We calculated the shear modulus and bulk modulus of 9 crystals that contain silver. The calculations used PET-MAD-S 1.6 and were run in UPET. Unlike the other columns, the mean atomic mass was not calculated. It is taken from the formula.

```
crystal,shear modulus (GPa),mean atomic mass (u),bulk modulus (GPa)
Mg2GaAgSe2S2 (Pmn2_1),18,56.03,54.5
In8Ag6BiSb (Cm),6,118.53,49.1
AlAg (P-6m2),21,67.43,89.8
Cu2AgPt (I4/mmm),46,107.51,153.4
LiAg3Pd2H4 (Amm2),16,54.74,73.5
Y3Ag3Si2Pb (P-6),45,94.86,84.5
InCuAg2 (Pmm2),28,98.53,91.8
La2MgTlAg4 (P4/mmm),6,117.25,56.7
AlGaAg2S4 (Aem2),11,55.09,59.3
```

Crystals with a higher shear modulus mostly have a higher bulk modulus as well. An exception to the trend: Mg2GaAgSe2S2 has a higher shear modulus than AlGaAg2S4 (18 GPa against 11 GPa), but a lower bulk modulus (54.5 GPa against 59.3 GPa). Cu2AgPt has the highest bulk modulus in the table, 153.4 GPa. In8Ag6BiSb has the lowest, 49.1 GPa.